For 7 crystals that contain aluminium, the Poisson's ratio, maximum atomic spin moment and Young's modulus listed here were obtained from calculations with PBEsol, carried out in the unnamed plane-wave code.

| crystal | structure | Poisson's ratio | max. spin moment of an atom (μB) | Young's modulus (GPa) |
|---|---|---|---|---|
| AlFe2Sn | R-3m | 0.2778 | 0.29 | 244.85 |
| V2AlFe3 | P4/mmm | 0.2880 | 0.84 | 291.63 |
| AlCoCuRu | P4mm | 0.3192 | 1.06 | 220.54 |
| MnAlFeCo | F-43m | 0.3229 | 2.28 | 229.52 |
| MnAlFeNi | F-43m | 0.2823 | 2.62 | 266.19 |
| MnAl3Ni4 | Im-3m | 0.3195 | 3.08 | 189.34 |
| MnAlNiRh | Pmmm | 0.3281 | 3.50 | 197.18 |

Crystals with a higher Poisson's ratio tend, on the whole, to have a larger maximum atomic spin moment as well. The tendency does not hold for AlCoCuRu and MnAlFeNi. With a Poisson's ratio of 0.3192, AlCoCuRu lies above MnAlFeNi at 0.2823, yet the maximum atomic spin moment of AlCoCuRu is smaller, with 1.06 μB against 2.62 μB. With respect to Poisson's ratio, AlCoCuRu and MnAl3Ni4 are almost alike, at 0.3192 and 0.3195. With respect to maximum atomic spin moment, they are not: 1.06 μB against 3.08 μB.